Maximum shift of a host atom, defect formation energy and outward shift of the neighbours of point defects in crystals that contain niobium, calculated values

For 16 point defects in crystals that contain niobium, the maximum shift of a host atom, defect formation energy and outward shift of the neighbours listed here were obtained from calculations with r2SCAN+D3(BJ), carried out in the unnamed code.

```
crystal,crystal structure,defect,max. shift of a host atom (Å),defect formation energy (eV),mean outward shift of neighbours (Å)
ZrHf2Nb2S10,Cm,"S vacancy (site 4 of 10), cell of 29 atoms",0.35,2.865,0.32
Ta3NbSeS7,P3m1,"S vacancy (site 5 of 7), cell of 35 atoms",0.65,2.819,0.24
NbWMo2S8,Imm2,"Mo vacancy, cell of 23 atoms",0.61,6.535,0.08
NbMoN2,P-6m2,"Nb vacancy, cell of 47 atoms",0.08,0.581,0.08
Nb3CN2,P-6m2,"C vacancy, cell of 23 atoms",0.03,2.154,0.03
NbMoS4,P-6m2,"Nb-on-Mo antisite, −1.2% biaxial strain in the (0001) plane, cell of 24 atoms",0.03,-0.496,0.03
Nb2WCN2,P3m1,"C vacancy, cell of 23 atoms",0.02,3.519,0.01
NbCuPd6,P4/mmm,"Cu-on-Nb antisite, cell of 32 atoms",0.01,2.114,0.00
NbSeS,Pm,"Nb vacancy (next to 4 S and 2 Se), cell of 35 atoms",0.68,5.241,-0.01
TaNb3Se4S4,P3m1,"Nb vacancy (site 1 of 3), cell of 35 atoms",1.14,5.508,-0.02
TiNb2PtS8,P3m1,"Nb vacancy (site 1 of 2), cell of 35 atoms",0.22,5.576,-0.04
Nb3Mo13,Pm-3m,"Nb vacancy, cell of 31 atoms",0.04,3.948,-0.04
Nb2W2Se3S5,P3m1,"S-on-Se antisite (site 2 of 3), cell of 48 atoms",0.08,-0.598,-0.07
NaLiNb2O6,R3,"Nb-on-Na antisite, cell of 40 atoms",0.37,2.377,-0.17
NbWTe4,–,"Te vacancy (next to 1 Nb and 2 W), sheet, cell of 35 atoms",0.49,2.281,-0.30
K3NbO8,I-42m,"O vacancy (3-fold site), cell of 23 atoms",0.80,-0.056,-0.80
```

The largest outward shift of the neighbours in the table belongs to the S vacancy in ZrHf2Nb2S10 (0.32 Å). The smallest is that of the O vacancy in K3NbO8 (-0.80 Å). The values of the maximum shift of a host atom and those of the outward shift of the neighbours vary independently of one another, as far as this table shows. The defects are neutral, and their energies refer to atoms exchanged with the pure elements.